### Crystals that contain sulfur and their calculated density of states near the Fermi level and formation energy

Calculations with PBE in Quantum ESPRESSO supply the density of states near the Fermi level and formation energy of the 17 crystals that contain sulfur shown below. It should be understood that the mean atomic mass follows from the formula and is not a calculated result.

```
crystal,structure,DOS within 0.2 eV of the Fermi level (states/eV per atom),mean atomic mass (u),formation energy (eV/atom)
CuSO4,F-43m,0.97,27,-0.9027
VCuS2,P-3m1,0.97,45,-0.5503
TaS,WC type,0.63,107,-0.6853
HfMoS5,I4mm,0.55,62,-0.4718
CuSbS2,R3m,0.54,62,-0.0239
CdHg3Te2S2,P4/mmm,0.51,129,-0.0197
Hg5Te2SeS2,I4mm,0.49,140,0.0324
SrFeSO,Pmmm,0.48,48,-1.3061
Ca2SbPS6,Fm-3m,0.47,43,-0.5553
Pt2Pb3SeS4,Cm,0.40,122,-0.2770
Nb2AlCoS2,Pm,0.39,56,-0.6391
ZrTiCS,R3m,0.39,46,-1.2469
HgPb2TeS2,I4mm,0.33,134,-0.2196
HgSnTeS,P4/mmm,0.27,120,-0.1046
CaMnS3,I4/m,0.22,38,-1.0488
CdPbSeS,P4/mmm,0.15,108,-0.4456
Be4CdTeS4,R3m,0.12,40,-0.7101
```

The density of states near the Fermi level and the formation energy do not appear to be related in any systematic way here. Of the crystals listed, 3 contain copper. Their mean density of states near the Fermi level is 0.83 states/eV per atom, compared with 0.39 states/eV per atom for the others.